The table below holds the mean nearest-neighbour distance, formation energy and minimum optical phonon frequency of 13 crystals that contain tantalum. All values were calculated with r2SCAN+D3(BJ) in the unnamed code.

| crystal | structure | mean nearest-neighbour distance (Å) | formation energy (eV/atom) | min. optical phonon at Γ (cm⁻¹) |
|---|---|---|---|---|
| Ca2TaTlO6 | P4/mmm | 2.1428 | -2.4062 | -215.79 |
| Ca2LuTaO6 | P4/mmm | 2.1348 | -3.2329 | -207.12 |
| YTaO4 | P-4m2 | 2.0952 | -3.3651 | -175.81 |
| ScTaO4 | P-4m2 | 2.0083 | -3.3763 | -135.33 |
| Ca2ScTaO6 | P4/mmm | 2.0976 | -3.3728 | -131.71 |
| Ca2TaAlO6 | P4/mmm | 2.0286 | -3.3197 | -83.00 |
| Sr2ScTaO6 | C2/c | 2.1155 | -3.5543 | -57.71 |
| TaS2 | P6_3/mmc | 2.4658 | -1.2817 | 20.15 |
| TaMoSe2S2 | P-6m2 | 2.4945 | -1.0190 | 22.81 |
| TaBr3O | C2/m | 2.3403 | -1.8111 | 29.17 |
| NaTaO2 | P6_3/mmc | 2.1814 | -2.4901 | 62.60 |
| TaBO4 | I4_1/amd | 1.5612 | -2.9552 | 157.45 |
| TaNbC2 | P4/mmm | 2.2224 | -0.7339 | 184.31 |

In the table, the largest mean nearest-neighbour distance belongs to TaMoSe2S2 (2.4945 Å) and the smallest mean nearest-neighbour distance to TaBO4 (1.5612 Å). The mean nearest-neighbour distance and the formation energy tend to increase together across the table. The tendency does not hold for Sr2ScTaO6 and TaBO4: the mean nearest-neighbour distance of Sr2ScTaO6 is larger (2.1155 Å against 1.5612 Å), but its formation energy, -3.5543 eV/atom, is lower than that of TaBO4, -2.9552 eV/atom. Ca2TaTlO6 and Sr2ScTaO6 have nearly the same mean nearest-neighbour distance, 2.1428 Å and 2.1155 Å, but clearly different values of formation energy, -2.4062 eV/atom and -3.5543 eV/atom. Negative values among the phonon frequencies tabulated here represent imaginary modes. Their presence shows that the structure does not remain stable in this form. Calculations of this kind do not show whether all of these crystals can be made, and some exist only on paper.